The table below lists the mean nearest-neighbour distance and density of 15 crystals that contain strontium, all calculated with PBE in VASP.

```
crystal        structure  mean nearest-neighbour distance (Å)  density (g/cm³)
Sr4P2O            I4/mmm                                2.709             3.79
SrIBr             P4/nmm                                3.341             4.16
NaSr3SbO6           R-3c                                2.208             5.05
Sr2MnO3             Immm                                2.153             5.10
Sr2TiNbO6           I4/m                                2.139             5.35
Na2Sr6BiSbO12        R-3                                2.231             5.35
BaSrCu2O4           Amm2                                2.073             5.37
Sr2TiMoO6           I4/m                                2.142             5.50
Sr2TiRuO6           I4/m                                2.111             5.67
SrTi2PbO6           I4mm                                2.028             6.29
Ba2SrZrSn2O9        P3m1                                2.249             6.33
BaSrTaInO6        I4/mmm                                2.185             7.04
SrSn2PbO6           P4mm                                2.184             7.41
SrTa2PbO6         P4/mmm                                2.198             9.25
SrPdPt4            P-6m2                                2.787            14.18
```

The highest density in this set belongs to SrPdPt4 (14.18 g/cm³). The lowest belongs to Sr4P2O (3.79 g/cm³). Knowing the density of a crystal here tells you little about its mean nearest-neighbour distance. Keep in mind that these results say nothing about whether each crystal can be made. Some are known only from calculations.